Calculated band gaps of 8 crystals that contain cadmium are given below. Method: HSEsol. Program: VASP. The calculations use structures relaxed earlier with HSE06. The mean atomic mass is not a calculated result. It follows from the formula.

| crystal | structure | band gap (eV) | mean atomic mass (u) |
|---|---|---|---|
| InCd2AgSe4 | I-42m | 1.067 | 95.42 |
| Cd4HgTe4Se | Imm2 | 0.900 | 123.96 |
| ZnCdCu4Sn2S8 | C2 | 1.282 | 57.87 |
| GaCd2AgSe4 | I-42m | 1.289 | 89.79 |
| Cd6SeS5 | P-62m | 1.318 | 76.14 |
| CdCuAgSiTe4 | I-4 | 1.067 | 102.79 |
| Mg2ZnCdO4 | P3m1 | 2.165 | 36.30 |
| GaInCd4Ag2Se8 | Amm2 | 1.154 | 92.61 |

The band gap of Mg2ZnCdO4, 2.165 eV, is the largest in the table. That of Cd4HgTe4Se, 0.900 eV, is the smallest. The table shows a tendency toward a lower mean atomic mass in crystals with a larger band gap. Against the tendency: band gap 1.289 eV for GaCd2AgSe4 and 1.282 eV for ZnCdCu4Sn2S8, mean atomic mass 89.79 u and 57.87 u. The mean atomic mass of GaCd2AgSe4 is thus higher despite its larger band gap.